### Crystals of the NiAs type compared by lattice parameter c, formation energy, Poisson's ratio and longitudinal speed of sound

Below are calculated values of lattice parameter c, formation energy, Poisson's ratio and longitudinal speed of sound for 14 crystals of the NiAs type. The calculations used PBEsol in the unnamed code.

\begin{tabular}{lrrrr}
\hline
crystal & c (Å) & formation energy (eV/atom) & Poisson's ratio & longitudinal speed of sound (km/s) \\
\hline
NiS & 5.072 & -0.39 & 0.4322 & 5.68 \\
AuSi & 5.438 & 0.08 & 0.4192 & 3.79 \\
NbCu & 4.658 & 0.58 & 0.4006 & 5.14 \\
AuBi & 5.531 & -0.06 & 0.3929 & 2.97 \\
AuPb & 5.591 & -0.07 & 0.3903 & 2.68 \\
PdSb & 5.570 & -0.45 & 0.3699 & 4.24 \\
NiTe & 5.174 & -0.22 & 0.3547 & 4.41 \\
ThSi & 7.305 & -0.32 & 0.3526 & 3.76 \\
MgTe & 6.815 & -0.84 & 0.2982 & 4.07 \\
MoAs & 6.711 & -0.25 & 0.2534 & 6.32 \\
MoC & 5.681 & -0.07 & 0.2386 & 8.79 \\
MoP & 6.398 & -0.71 & 0.2325 & 7.71 \\
LaI & 9.445 & -1.33 & 0.2198 & 3.75 \\
AlN & 4.856 & -1.20 & 0.2007 & 11.18 \\
\hline
\end{tabular}

In this table, the formation energy tends to be higher where the Poisson's ratio is higher. PdSb and MoC do not fit the tendency. The Poisson's ratio is 0.3699 for PdSb and 0.2386 for MoC. The formation energy is -0.45 eV/atom for PdSb and -0.07 eV/atom for MoC, so the formation energy of PdSb is lower. The highest Poisson's ratio here is 0.4322, for NiS. The lowest is 0.2007, for AlN.